### Poisson's ratio, Young's modulus and mean nearest-neighbour distance of crystals that contain selenium

Calculated Poisson's ratio, Young's modulus and mean nearest-neighbour distance are given for 8 crystals that contain selenium. The calculations were done with PBEsol in VASP.

\begin{tabular}{lrrrr}
\hline
crystal & structure & Poisson's ratio & Young's modulus (GPa) & mean nearest-neighbour distance (Å) \\
\hline
CoSe & rock salt & 0.388 & 98.8 & 2.422 \\
Ca5Se4S & Immm & 0.227 & 88.0 & 2.895 \\
Be3CdTe3Se & Pmm2 & 0.269 & 80.2 & 2.379 \\
ScTlSe2 & R-3m & 0.257 & 72.6 & 2.834 \\
Zn3CdSe4 & P-4m2 & 0.327 & 64.4 & 2.470 \\
Te5Se & P1 & 0.239 & 54.4 & 2.801 \\
NaBeAgSnSe4 & I-4 & 0.365 & 37.7 & 2.401 \\
Ba2Se3S & P1 & 0.342 & 34.7 & 2.636 \\
\hline
\end{tabular}

- At the top of the range in mean nearest-neighbour distance stands Ca5Se4S, with 2.895 Å. At the bottom stands Be3CdTe3Se, with 2.379 Å.
- On the whole, the Poisson's ratio is lower in crystals whose mean nearest-neighbour distance is larger. The trend is not without exceptions.
- CoSe is an exception. Its mean nearest-neighbour distance is larger than that of Be3CdTe3Se (2.422 Å against 2.379 Å). Yet its Poisson's ratio, 0.388, is higher than that of Be3CdTe3Se, 0.269.